### Effective electron mass and density of crystals that contain silicon

All values in the table are calculated. They cover the effective electron mass and density of 9 crystals that contain silicon and come from revPBE runs in GPAW 26.7.0.

| crystal | structure | electron mass (mₑ) | density (g/cm³) |
|---|---|---|---|
| TiNiSi | half-Heusler | 0.930 | 5.077 |
| TiSiO4 | Cmmm | 0.831 | 4.048 |
| HfSiC2 | P3m1 | 0.377 | 7.056 |
| SiC | P6_3mc | 0.355 | 3.121 |
| Si3Ge3N8 | R-3m | 0.333 | 5.178 |
| HfCd2SiO6 | Cm | 0.298 | 7.492 |
| SiC | zinc blende | 0.295 | 3.116 |
| BaAlSiH | P3m1 | 0.285 | 3.688 |
| ZnSiN2 | R3m | 0.186 | 4.587 |

Of these crystals, TiNiSi has the largest effective electron mass, at 0.930 mₑ, whilst ZnSiN2 has the smallest effective electron mass, at 0.186 mₑ. Knowing the density of a crystal here says little about its effective electron mass.